## Crystals of two elements and their densities of states near the Fermi level

This page gathers densities of states near the Fermi level for 9 crystals of two elements. None of these numbers are measured. They come from MS2 calculations run in VASP. Before running these calculations, we relaxed all structures with r2SCAN. The mean atomic mass column is not computed by the method. It is fixed by the formula of each crystal.

```json
[
  {"crystal": "Si3C (P2_1/m)", "DOS within 0.2 eV of the Fermi level (states/eV per atom)": 0.13, "mean atomic mass (u)": 24.07},
  {"crystal": "TiS2 (rutile)", "DOS within 0.2 eV of the Fermi level (states/eV per atom)": 0.06, "mean atomic mass (u)": 37.33},
  {"crystal": "NbN (WC type)", "DOS within 0.2 eV of the Fermi level (states/eV per atom)": 0.09, "mean atomic mass (u)": 53.46},
  {"crystal": "V3Sb (Pm-3n)", "DOS within 0.2 eV of the Fermi level (states/eV per atom)": 0.48, "mean atomic mass (u)": 68.65},
  {"crystal": "IrO2 (rutile)", "DOS within 0.2 eV of the Fermi level (states/eV per atom)": 0.49, "mean atomic mass (u)": 74.74},
  {"crystal": "ZrCu (Cmcm)", "DOS within 0.2 eV of the Fermi level (states/eV per atom)": 0.96, "mean atomic mass (u)": 77.39},
  {"crystal": "Ta2Se5 (Cmmm)", "DOS within 0.2 eV of the Fermi level (states/eV per atom)": 0.59, "mean atomic mass (u)": 108.11},
  {"crystal": "Ag3Sn4 (Amm2)", "DOS within 0.2 eV of the Fermi level (states/eV per atom)": 0.36, "mean atomic mass (u)": 114.06},
  {"crystal": "NbW (R-3m)", "DOS within 0.2 eV of the Fermi level (states/eV per atom)": 1.14, "mean atomic mass (u)": 138.37}
]
```

NbW comes out on top in density of states near the Fermi level, at 1.14 states/eV per atom, while TiS2 sits at the bottom with 0.06 states/eV per atom. If you compare pairs of crystals, the one with the higher mean atomic mass mostly also has the higher density of states near the Fermi level. The tendency does not hold for Ag3Sn4 and IrO2. The mean atomic mass of Ag3Sn4 is 114.06 u and that of IrO2 is 74.74 u, but the density of states near the Fermi level of Ag3Sn4 (0.36 states/eV per atom) is lower than that of IrO2 (0.49 states/eV per atom).